The band gaps of 11 crystals of space group Fm-3m that contain oxygen were obtained from PBE calculations performed with FLEUR MaX-R8.1 and are collected in the table. Structural relaxation had been performed with r2SCAN before the calculations reported here. The column for the mean atomic mass is given by the formula and does not depend on the calculations.

```
crystal    band gap (eV)  mean atomic mass (u)
NaLaZr2O6          2.564                 44.03
Ba2CaMoO6          2.167                 50.67
CaMoPb2O6          1.764                 64.64
SrSn2PbO6          1.433                 62.82
BaSrTi2O6          1.835                 41.67
CaV2O6             0.000                 26.44
Ba2TiSnO6          2.935                 53.72
NaLaSn2O6          1.754                 49.53
KLaSn2O6           1.545                 51.14
ZrHfPb2O6          2.432                 78.01
SrTi2PbO6          1.951                 48.65
```

No systematic dependence of the band gap on the mean atomic mass can be discerned from these data. The largest band gap in the table is found for Ba2TiSnO6 (2.935 eV), and the smallest for CaV2O6 (0.000 eV). The mean band gap is 1.310 eV for the 3 crystals that contain calcium and 2.056 eV for those that do not. Calculations of this kind do not establish that every crystal listed can be made. Some of them exist only on paper.